# Calculated band gap and formation energy for crystals of 5 elements

This log entry collects the band gap and formation energy of 13 crystals of 5 elements, calculated at the PBEsol level in GPAW. For reference, the mean atomic mass is read off the formula rather than calculated.

```
crystal         structure  band gap (eV)  mean atomic mass (u)  formation energy (eV/atom)
CaHf4Zn2SnO12        Immm           3.50                  59.8                     -2.7624
BaZrHfSnO6           Fmm2           2.95                  62.2                     -2.9485
Hf2Ti4SiGeO16        I222           2.32                  37.7                     -2.9328
Zr2Si2GeSnN8           Pm           1.52                  38.7                     -0.7512
Li2Ga4CuAgS8         Amm2           1.16                  45.0                     -0.7803
Ba2Ca2BiSbS          I4mm           0.43                 102.5                     -1.3708
Cs2InAgBr3Cl3        Fmm2           0.30                  83.5                     -1.3738
YScV2Si4S4           I4mm           0.00                  39.7                     -0.9351
NiPdIr2Si2Ge2          Pm           0.00                  93.9                     -0.4956
Al2InBSb2As2         Pmm2           0.00                  71.6                      0.0274
YSc3In2P5N           C2/m           0.00                  51.9                     -0.8925
CuAg3Hg2Sn2Te8         C2           0.00                 127.9                     -0.1103
AlGa2InSbAs3         Pmm2           0.00                  78.5                     -0.2428
```

- Sorting by band gap roughly reverses the order by formation energy, with a larger band gap usually meaning a lower formation energy.
- An exception is Zr2Si2GeSnN8 against Cs2InAgBr3Cl3. Its band gap is larger (1.52 eV against 0.30 eV), yet its formation energy is higher (-0.7512 eV/atom against -1.3738 eV/atom).
- The 3 crystals that contain hafnium have a mean band gap of 2.92 eV, against 0.34 eV for the rest.